**Calculated density, mean nearest-neighbour distance and band gap of crystals that contain fluorine**

Listed in the table are the density, mean nearest-neighbour distance and band gap of 7 crystals that contain fluorine, computed with optB88-vdW using the CP2K code. Unlike the other columns, the mean atomic mass needs no calculation of this kind, since it is fixed by the formula.

```
crystal     structure  density (g/cm³)  mean atomic mass (u)  mean nearest-neighbour distance (Å)  band gap (eV)
LiAgF2         P4/mmm             4.70                 38.20                                2.378            0.4
SF6             Im-3m             2.57                 20.86                                1.610            5.3
Cs2PtI3F3        Fmm2             5.09                 99.84                                2.537            0.2
LaYCF            P3m1             5.96                 64.71                                2.550            0.0
Cs2PtCl3F3       Fmm2             4.60                 69.36                                2.408            1.7
YF3         ReO3 type             2.92                 36.48                                2.180            7.1
Cs2PtBr3F3       Fmm2             5.03                 84.18                                2.474            1.1
```

LaYCF stands out with the highest density in the table (5.96 g/cm³), while the lowest density belongs to SF6 (2.57 g/cm³). As a rule, though not without exceptions, the crystals whose mean nearest-neighbour distance is larger also have a higher density. Not every pair follows this pattern. Compare Cs2PtCl3F3 and LiAgF2: Cs2PtCl3F3 has the larger mean nearest-neighbour distance, 2.408 Å to 2.378 Å, and still its density, 4.60 g/cm³, is lower than the 4.70 g/cm³ of LiAgF2. For Cs2PtCl3F3 4.60 g/cm³, Cs2PtBr3F3 5.03 g/cm³, Cs2PtI3F3 5.09 g/cm³, where one element is replaced by the next one down the same group, the density goes up at each step.

It should be kept in mind that these calculations cannot show whether each crystal can be made. Some exist only on paper.